A table of mean nearest-neighbour distance and density for crystals of three elements

The table below lists the mean nearest-neighbour distance and density of 13 crystals of three elements, all calculated with r2SCAN0 in the unnamed code.

\begin{tabular}{lrrr}
\hline
crystal & structure & mean nearest-neighbour distance (Å) & density (g/cm³) \\
\hline
GeSn4Te5 & R-3m & 3.123 & 6.4 \\
MgCdTe2 & Cm & 2.796 & 4.8 \\
LiAlTe2 & I-42d & 2.651 & 4.0 \\
TiPtGe & half-Heusler & 2.558 & 10.2 \\
TiPdGe & half-Heusler & 2.544 & 7.4 \\
GaAgSe2 & P-4m2 & 2.476 & 5.7 \\
LiAlSe2 & I-42d & 2.426 & 3.5 \\
Cs2Sn2O3 & R-3m & 2.369 & 5.1 \\
HfSnO4 & I4\_1md & 2.053 & 8.2 \\
TiSnO4 & I4\_1md & 1.957 & 5.8 \\
Ca3V2O8 & C2/m & 1.824 & 3.5 \\
YVO4 & I4\_1/a & 1.810 & 4.9 \\
HfSiO4 & I4\_1/amd & 1.696 & 7.0 \\
\hline
\end{tabular}

GeSn4Te5 stands out with the largest mean nearest-neighbour distance, 3.123 Å, whereas the smallest value, 1.696 Å, is found for HfSiO4. Within this table, the mean nearest-neighbour distance and the density show no clear relation to each other. Although the mean nearest-neighbour distance is almost identical for TiPtGe (2.558 Å) and TiPdGe (2.544 Å), the density is 10.2 g/cm³ for the former and 7.4 g/cm³ for the latter.